Using the unnamed code and r2SCAN, the density of states at the Fermi level and net spin moment per atom were calculated for 6 crystals that contain gallium. The results are tabulated below. Structural relaxation was carried out beforehand with PBE, and the resulting structures were used without further change. Of the quantities listed, the mean atomic mass is the one determined by the formula and not by the calculations.

```
crystal             DOS at the Fermi level (states/eV per atom)  net moment per atom (μB)  mean atomic mass (u)
Ti2GaCuO6 (P4/mmm)                                         0.51                      0.03                    32
AlGaFe2 (P4/mmm)                                           1.02                      0.98                    52
Al2Ga3Fe5 (C2/m)                                           0.57                      1.20                    54
Mn2AlGa (Pmmm)                                             0.48                      1.34                    52
Mn5Al2Ga3 (C2/m)                                           0.47                      1.37                    54
Mn6GaAuC2 (P4/mmm)                                         0.43                      1.85                    62
```

Among the crystals listed, Mn6GaAuC2 has the largest net spin moment per atom, at 1.85 μB, while Ti2GaCuO6 has the smallest, at 0.03 μB. Taken as a whole, the entries with a larger net spin moment per atom also show a higher mean atomic mass in most cases. A case that does not fit is the comparison of Mn2AlGa (net spin moment per atom 1.34 μB, mean atomic mass 52 u) with Al2Ga3Fe5 (net spin moment per atom 1.20 μB, mean atomic mass 54 u), where the larger net spin moment per atom is accompanied by a lower mean atomic mass.